Elastic constant C33, elastic constant C12, volume per atom and elastic constant C13 of crystals of space group P4mm

This file holds elastic constant C33, elastic constant C12, volume per atom and elastic constant C13 for 7 crystals of space group P4mm. The values come from EAM calculations run in LAMMPS.

| crystal | C33 (GPa) | C12 (GPa) | volume per atom (Å³) | C13 (GPa) |
|---|---|---|---|---|
| Ta5Co11 | 275 | 208 | 12.67 | 193 |
| Co2PdPt | 239 | 135 | 13.01 | 185 |
| Fe5Co4Ni3Pt2 | 225 | 181 | 11.49 | 172 |
| FeCo2Ni | 186 | 66 | 11.19 | 146 |
| Au5Pt3 | 186 | 146 | 16.34 | 163 |
| Fe2Co3Cu3 | 163 | 121 | 11.61 | 124 |
| Ti7Al4Ag3 | 88 | 49 | 17.53 | 68 |

In most cases, the elastic constant C33 is higher where the elastic constant C13 is higher. This is a tendency, not a rule. For the 3 crystals that contain platinum, the elastic constant C13 averages 173 GPa. For the remaining crystals it averages 133 GPa. The elastic constant C13 is highest for Ta5Co11 and lowest for Ti7Al4Ag3. The values are 193 GPa and 68 GPa.